# Maximum zone-centre phonon frequency without LO shift, transverse speed of sound and volume per atom in a set of crystals that contain tantalum

The table covers 12 crystals that contain tantalum. Its columns give the maximum zone-centre phonon frequency without LO shift, transverse speed of sound and volume per atom, computed with SevenNet-l3i5 in SevenNet 0.13.0. Not all of these crystals are known to be makeable. Some exist only on paper, and these calculations do not settle the matter.

| crystal | structure | max. phonon at Γ, no LO shift (cm⁻¹) | transverse speed of sound (km/s) | volume per atom (Å³) |
|---|---|---|---|---|
| K2TaSbO6 | P4/mmm | 762.1 | 4.3 | 13.03 |
| Ta2Nb3C5 | C2/m | 640.2 | 4.0 | 11.36 |
| TaNbO4 | Cmmm | 613.8 | 3.0 | 12.18 |
| TaAg2SbO6 | R-3 | 832.0 | 3.0 | 12.32 |
| Ta2CdO6 | P4_2/mnm | 843.6 | 2.9 | 12.82 |
| LuScTa2O8 | P2 | 796.6 | 2.8 | 12.34 |
| ZrTa3Si8 | Amm2 | 384.5 | 2.8 | 15.48 |
| TaNb3Zn2Ge4Sb2 | I4mm | 296.2 | 2.4 | 18.48 |
| YTaO4 | Pmn2_1 | 932.5 | 2.1 | 22.42 |
| Ta2Nb4Se15 | Cm | 306.2 | 1.8 | 27.27 |
| Ta3AgO8 | Pmmn | 962.2 | 1.6 | 14.65 |
| TaFe2W | Heusler | 134.0 | 1.4 | 13.99 |

- On the whole, a crystal with a larger volume per atom has a lower transverse speed of sound. This is a tendency, not a law.
- Compare TaNb3Zn2Ge4Sb2 and TaFe2W. TaNb3Zn2Ge4Sb2 has the larger volume per atom, 18.48 Å³ against 13.99 Å³. But its transverse speed of sound, 2.4 km/s, is higher than the 1.4 km/s of TaFe2W.
- A near match in volume per atom (13.03 Å³ for K2TaSbO6, 12.82 Å³ for Ta2CdO6) does not mean a near match in transverse speed of sound. Here it is 4.3 km/s against 2.9 km/s.